**Computed mean nearest-neighbour distance, maximum atomic spin moment and layer spacing: sheets that contain tellurium**

Listed below are 7 sheets that contain tellurium together with their mean nearest-neighbour distance, maximum atomic spin moment and layer spacing. All values were calculated with LDA using CP2K.

| crystal | form | mean nearest-neighbour distance (Å) | max. spin moment of an atom (μB) | layer spacing (Å) |
|---|---|---|---|---|
| VTe2 | parallel, Te over Te | 2.671 | 1.110 | 7.46 |
| CrTe2 | 3 layers | 2.649 | 2.998 | 6.03 |
| CrGeTe3 | 2 layers | 2.565 | 3.420 | 6.67 |
| MnBi2Te2Se2 | 2 layers | 2.835 | 4.531 | 12.79 |
| MnBiSbTe4 | 2 layers | 2.927 | 4.544 | 13.37 |
| MnBi2Te2S2 | 2 layers | 2.776 | 4.556 | 12.66 |
| MnBi2Te4 | 2 layers | 2.948 | 4.566 | 13.44 |

- A tendency can be seen for the mean nearest-neighbour distance to be larger in crystals whose layer spacing is larger.
- CrGeTe3 and CrTe2 go against this. Although the layer spacing of CrGeTe3 (6.67 Å) is larger than that of CrTe2 (6.03 Å), a smaller mean nearest-neighbour distance is obtained for CrGeTe3: 2.565 Å against 2.649 Å.
- Averaged over the 4 crystals that contain manganese, the layer spacing is 13.06 Å. For the remaining crystals, the average is 6.72 Å.
- The largest layer spacing in the table is found for MnBi2Te4 (13.44 Å), the smallest for CrTe2 (6.03 Å).